**Elastic constant C44 and Debye temperature of crystals of three elements**

This table lists the elastic constant C44 and Debye temperature of 20 crystals of three elements, which I calculated with r2SCAN in the unnamed plane-wave code.

```
crystal             C44 (GPa)  elastic Debye temperature (K)
CuAgSn (I4/mmm)             9                          179.6
MgCdSe2 (P-3m1)            14                          242.6
La3Te2S (I4/mmm)           18                          229.3
ZnHgSe2 (P6_3mc)           18                          191.9
In2HgTe4 (I-42m)           18                          151.6
Ca3La3Pb2 (R-3m)           21                          204.4
ZnIn2Se4 (I-4)             26                          210.0
Sr3GaN3 (P6_3/m)           39                          367.9
TaPO5 (P4/nmm)             54                          524.0
ZnGeAs2 (I-42d)            57                          336.5
Zr2RuN (P6_3/mmc)          58                          440.9
Zr2PC (P-3m1)              60                          469.4
VWGe (I4mm)                63                          357.5
HfMoSi (P3m1)              78                          272.2
AgSbO3 (Fd-3m)             83                          461.0
TiAl10W (P312)             90                          550.8
VWC (I-4m2)               115                          476.5
FeCo2Ge (Heusler)         136                          500.1
Al2MoO6 (P4_2/mnm)        144                          834.7
Mo2AsP (P-6m2)            166                          533.6
```

In this table Mo2AsP reaches the highest elastic constant C44, 166 GPa, while CuAgSn has the lowest elastic constant C44, 9 GPa. I see a tendency for crystals with a higher Debye temperature to have a higher elastic constant C44 too, with some exceptions.

This does not hold for TaPO5 and HfMoSi: TaPO5 has the higher Debye temperature of the two, 524.0 K against 272.2 K, and still the lower elastic constant C44, 54 GPa against 78 GPa. Of the crystals in the table, 3 contain molybdenum. Their mean elastic constant C44 is 129 GPa, while the others average 52 GPa. With Debye temperature values of 524.0 K and 533.6 K, TaPO5 and Mo2AsP are almost alike in this respect. Their elastic constant C44 values, 54 GPa and 166 GPa, are not.